Here we collect the minimum direct gaps of 11 crystals that contain silicon. The values come from calculations with G0W0@PBE, run in VASP 6.6.1. The crystal structures had been relaxed with PBEsol before these calculations. Unlike the other columns, the mean atomic mass is not computed. It is fixed by the formula.

| crystal | minimum direct gap (eV) | mean atomic mass (u) |
|---|---|---|
| TiSiO4 (F-43m) | 7.16 | 23.32 |
| TiSiO4 (I-4) | 7.16 | 23.32 |
| Y2SiGeO7 (Cm) | 6.68 | 35.50 |
| SiGeN2O (Cc) | 6.00 | 28.95 |
| SiGe3O8 (Immm) | 4.57 | 31.16 |
| HfTi2SiO8 (Pmm2) | 4.15 | 35.86 |
| SiGeSn2O8 (Cmmm) | 3.21 | 38.84 |
| SiPbC2 (P6_3mc) | 1.48 | 64.83 |
| SiGe (Cm) | 1.47 | 50.36 |
| Si3Ge5 (P-43m) | 0.96 | 55.93 |
| OsSi (P2_13) | 0.89 | 109.16 |

Among these crystals, 7 contain oxygen. Their mean minimum direct gap is 5.56 eV. For the rest it is 1.20 eV. The minimum direct gap and the mean atomic mass tend to move in opposite directions. A larger minimum direct gap usually goes with a lower mean atomic mass. An exception is Y2SiGeO7. Its minimum direct gap of 6.68 eV is larger than the 6.00 eV of SiGeN2O. Its mean atomic mass of 35.50 u is higher than the 28.95 u of SiGeN2O.